We calculated the ionisation energy, electron affinity and band gap of 7 films with (0001) faces that contain oxygen with r2SCAN+rVV10 in VASP, and the table summarizes the results. Before these calculations, the structures were relaxed with a different method, PBE.

```
crystal	crystal structure	film	ionisation energy (eV)	electron affinity (eV)	band gap (eV)
SiO2(0001)	P3_221	7.3 Å	8.8	4.9	3.96
GeO2(0001)	P3_221	9.6 Å	8.7	4.9	3.81
SnO2(0001)	P3_221	10.6 Å	7.8	5.7	2.12
Al2O3(0001)	R-3c	13.1 Å	6.9	1.4	5.48
In2O3(0001)	R-3c	12.3 Å	6.6	4.9	1.67
La2O3(0001)	P-3m1	18.6 Å	5.8	1.5	4.31
MgSiO3(0001)	R-3	9.1 Å	5.5	0.8	4.70
```

Crystals with a larger band gap mostly have a smaller electron affinity, though this is a tendency and not a strict rule. The trend does not hold for SnO2(0001) and In2O3(0001). The band gap is 2.12 eV for SnO2(0001) and 1.67 eV for In2O3(0001), while the electron affinity is 5.7 eV and 4.9 eV respectively, so the electron affinity of SnO2(0001) is larger. The band gap is largest for Al2O3(0001) (5.48 eV) and smallest for In2O3(0001) (1.67 eV).